# Mean nearest-neighbour distance and density of states near the Fermi level of films that contain platinum

This table holds calculated mean nearest-neighbour distance and density of states near the Fermi level for 13 films that contain platinum. The method is PBEsol, the unnamed program.

```
crystal           crystal structure                     film  mean nearest-neighbour distance (Å)  DOS within 0.2 eV of the Fermi level (states/eV per atom)
Pd5PtSi3(010)                  Amm2                   22.2 Å                                 2.42                                                       0.21
Al3Pt2(10-10)                 P-3m1                   10.9 Å                                 2.48                                                       0.29
SrPt2Si(11-20)               P6_222                   10.3 Å                                 2.49                                                       0.32
Al2NiPt(100)                   P2_1                    9.5 Å                                 2.45                                                       0.33
Ni3Pd2PtSi3(010)               Amm2                    5.2 Å                                 2.31                                                       0.35
HfPtSi2(010)                 Pmn2_1                   11.4 Å                                 2.49                                                       0.37
Ga5Pt6Ge(110)                     –  10 Å, Ge at the surface                                 2.52                                                       0.39
TiPt3(111)               Cu3Au type                   13.5 Å                                 2.66                                                       0.41
PtTe(10-10)               NiAs type                   18.3 Å                                 2.77                                                       0.53
Sc4GaPt3(11-20)                R-3m                    4.6 Å                                 2.65                                                       0.79
InPt3(311)               Cu3Au type                    3.6 Å                                 2.64                                                       0.81
Ti3Au2Pt(110)                     –   7 Å, Pt at the surface                                 2.61                                                       1.17
PtRu3(100)                     Imm2                    5.4 Å                                 2.52                                                       1.50
```

In most cases, the crystals with the higher density of states near the Fermi level also have the larger mean nearest-neighbour distance. Exceptions exist. For PtRu3(100), the density of states near the Fermi level is 1.50 states/eV per atom and the mean nearest-neighbour distance 2.52 Å, for TiPt3(111) they are 0.41 states/eV per atom and 2.66 Å, so the density of states near the Fermi level of PtRu3(100) is higher while its mean nearest-neighbour distance is smaller. Averaged over the 4 crystals that contain silicon, the density of states near the Fermi level is 0.31 states/eV per atom, against 0.69 states/eV per atom for the others. PtRu3(100) has the highest density of states near the Fermi level, 1.50 states/eV per atom, and Pd5PtSi3(010) the lowest, 0.21 states/eV per atom.